Calculated volume per atom and maximum atomic spin moment of crystals of three elements

This table contains 8 crystals of three elements. Their volume per atom and maximum atomic spin moment were not taken from experiment but calculated with PBEsol in VASP.

```
crystal             volume per atom (Å³)  max. spin moment of an atom (μB)
NbV3O8 (Cmmm)                       10.2                               1.3
CoNi6Sn (P4/mmm)                    11.4                               1.7
CrSbO3 (R3c)                        11.7                               2.6
CoNiPt2 (I4/mmm)                    12.9                               1.9
Mn2SO (P-4m2)                       14.6                               3.7
MnAs2O4 (P4_2/mbc)                  15.0                               4.4
Fe4Te3S (Pmm2)                      20.0                               2.0
NdAuPb (P6_3/mmc)                   24.8                               3.2
```

At the upper end of the range of volume per atom lies NdAuPb with 24.8 Å³. At the lower end lies NbV3O8 with 10.2 Å³. For most crystals in the table, a larger volume per atom is accompanied by a larger maximum atomic spin moment. Against this tendency, the maximum atomic spin moment of Fe4Te3S (2.0 μB) is smaller than that of Mn2SO (3.7 μB), even though the volume per atom of Fe4Te3S (20.0 Å³) is larger than that of Mn2SO (14.6 Å³). A mean volume per atom of 12.9 Å³ is obtained for the 4 crystals that contain oxygen, compared with 17.3 Å³ for the others.